Degree of spin polarisation near the Fermi level and net spin moment per atom in a set of crystals that contain aluminium

The table below gives the degree of spin polarisation near the Fermi level and net spin moment per atom of 7 crystals that contain aluminium, calculated with PBEsol in VASP. Prior to these calculations, all structures had been relaxed using PBE. The mean atomic mass is not a calculated result but follows directly from the chemical formula.

| crystal | structure | degree of spin polarisation (%) | net moment per atom (μB) | mean atomic mass (u) |
|---|---|---|---|---|
| MnAl2Cu | P4/mmm | 1.91 | 0.6 | 43 |
| Al2CoPt | P4/mmm | 16.09 | 0.2 | 77 |
| Mn2AlAs | P2_1 | 22.38 | 1.0 | 53 |
| Al3CoN | R3m | 26.76 | 0.1 | 31 |
| MnAlNiPd | P4mm | 28.00 | 1.1 | 62 |
| AlFe | CsCl type | 76.30 | 0.4 | 41 |
| LaCeAl2Si2 | Imm2 | 77.28 | 0.2 | 65 |

The highest degree of spin polarisation near the Fermi level in the table belongs to LaCeAl2Si2 (77.28 %). The lowest degree of spin polarisation near the Fermi level belongs to MnAl2Cu (1.91 %). The net spin moment per atom and the degree of spin polarisation near the Fermi level do not appear to be related in any consistent way here. A mean degree of spin polarisation near the Fermi level of 17.43 % is found for the 3 crystals that contain manganese, and one of 49.11 % for those that do not.